## Crystals that contain tin: mean nearest-neighbour distance, density and formation energy

For 15 crystals that contain tin, the mean nearest-neighbour distance, density and formation energy were calculated with LDA using VASP, and the results are collected in the table below. Note the mean atomic mass column: it comes straight from the formula rather than from the calculations. These results do not show whether each crystal can be made, and a number of them are purely hypothetical.

| crystal | structure | mean nearest-neighbour distance (Å) | density (g/cm³) | mean atomic mass (u) | formation energy (eV/atom) |
|---|---|---|---|---|---|
| Si7Ge7SnC | R3m | 2.25 | 4.3 | 52.23 | 0.147 |
| Ba2TiSnO6 | Amm2 | 2.11 | 6.8 | 53.72 | −3.065 |
| Ge2Sn2SeS | P4mm | 2.71 | 6.4 | 82.29 | −0.080 |
| SnSe | rock salt | 2.95 | 6.4 | 98.84 | −0.437 |
| GeSnSe4 | P2_1/c | 2.56 | 5.6 | 84.54 | −0.147 |
| LiInAuSn | F-43m | 2.93 | 9.4 | 109.36 | −0.254 |
| Be2SiSnN4 | Aem2 | 1.77 | 4.9 | 27.61 | −1.013 |
| ZrSnPb2O6 | Pmm2 | 2.11 | 8.7 | 72.03 | −2.284 |
| Cd2SnTeSe2 | I4/mmm | 2.78 | 7.1 | 104.85 | −0.342 |
| Hf2Sn2Pb3C3 | R3m | 2.38 | 10.2 | 125.20 | 0.962 |
| CuSn2 | fluorite | 2.75 | 7.8 | 100.32 | −0.001 |
| Ge2Sn5C3 | R3m | 2.20 | 6.9 | 77.48 | 0.447 |
| Zn2GeSnO6 | R3 | 1.94 | 6.7 | 41.81 | −1.901 |
| SiSnS4 | P-3m1 | 2.23 | 1.7 | 45.84 | 0.207 |
| ZnSnN2 | Pm | 2.02 | 6.7 | 53.03 | −0.194 |

Crystals with a higher mean atomic mass tend to have a larger mean nearest-neighbour distance as well, although the trend is not perfect. The trend does not hold everywhere. Compare Hf2Sn2Pb3C3 and SnSe, with a mean atomic mass of 125.20 u and 98.84 u respectively. Although Hf2Sn2Pb3C3 has the higher mean atomic mass, its mean nearest-neighbour distance of 2.38 Å is smaller than the 2.95 Å found for SnSe. The mean nearest-neighbour distance ranges from 1.77 Å for Be2SiSnN4 to 2.95 Å for SnSe.